# Computed formation energy and elastic constant C11 for a set of crystals with the Heusler structure that contain germanium

The following table contains calculated values of formation energy and elastic constant C11 for 7 crystals with the Heusler structure that contain germanium. The calculations were carried out in GPAW 26.7.0 with PBEsol.

```
crystal	formation energy (eV/atom)	C11 (GPa)
MnCo2Ge	-0.26	312.6
Co2NiGe	-0.13	214.9
ZnNi2Ge	-0.29	195.0
Ni2AgGe	-0.05	182.5
LiAg2Ge	-0.18	94.5
Li2AgGe	-0.23	55.2
Li2CdGe	-0.26	51.0
```

For Ni2AgGe, the formation energy is highest in the table, at -0.05 eV/atom. For ZnNi2Ge, it is lowest, at -0.29 eV/atom. The elastic constant C11 does not follow the formation energy in any clear way for the crystals listed here. The 3 crystals that contain silver have a mean formation energy of -0.15 eV/atom. For the others, a mean of -0.23 eV/atom is found.